# Point defects in crystals that contain thallium, distance to the site's neighbours, density of states near the Fermi level and change in volume per atom

Listed below are the distance to the site's neighbours, density of states near the Fermi level and change in volume per atom of 9 point defects in crystals that contain thallium, as calculated with r2SCAN in VASP 6.6.1.

```
crystal,crystal structure,defect,mean distance to neighbours (Å),DOS within 0.4 eV of the Fermi level (states/eV per atom),change in volume (%)
TlCu2Se2,I4/mmm,25% S,2.32,0.509,-2.2
InTl,R-3m,12.5% Cd,3.36,0.424,-2.2
InTlBi2,Pmma,25% Mg,3.45,0.463,-1.8
YMgTl,P-62m,16.7% Al,3.25,0.346,-1.1
BaMg2Tl,Heusler,"Sn-doped, cell of 32 atoms",3.36,0.389,-0.4
Li5Tl2,R-3m,"Cd-doped, cell of 28 atoms",3.07,0.334,-0.2
Tl5Te3,I4/mcm,"S-doped, cell of 32 atoms",3.47,0.323,0.0
Hf2TlC,P6_3/mmc,"B-doped, cell of 32 atoms",2.30,0.283,0.9
TlCu2Te2,I4/mmm,"Cd-doped, cell of 25 atoms",2.90,0.351,3.2
```

Of all crystals here, B-doped Hf2TlC comes out with the lowest density of states near the Fermi level, 0.283 states/eV per atom. At the other end is TlCu2Se2 with 25% S, with 0.509 states/eV per atom. Crystals with a larger change in volume per atom mostly have a lower density of states near the Fermi level. Cd-doped TlCu2Te2 and Cd-doped Li5Tl2 go against this tendency. With a change in volume per atom of 3.2 %, Cd-doped TlCu2Te2 is above Cd-doped Li5Tl2 (-0.2 %), while the density of states near the Fermi level of Cd-doped TlCu2Te2, 0.351 states/eV per atom, is higher than that of Cd-doped Li5Tl2, 0.334 states/eV per atom.